Here are calculated volume per atom and band gap for 8 crystals of space group P6_3/mmc. The calculations were done with PW91 in GPAW.

```
crystal  volume per atom (Å³)  band gap (eV)
TaGe                    22.24            0.0
NbC                     13.15            0.0
ReC2                     9.72            0.0
Li2AgP                  15.84            0.0
NaNbS2                  18.05            0.6
LiBC                     7.72            0.9
WN2                      9.64            1.3
C                        5.70            4.6
```

I see a general tendency for a larger volume per atom to go with a smaller band gap. One exception is NaNbS2: its volume per atom is larger than that of ReC2 (18.05 Å³ against 9.72 Å³), yet its band gap is larger (0.6 eV against 0.0 eV).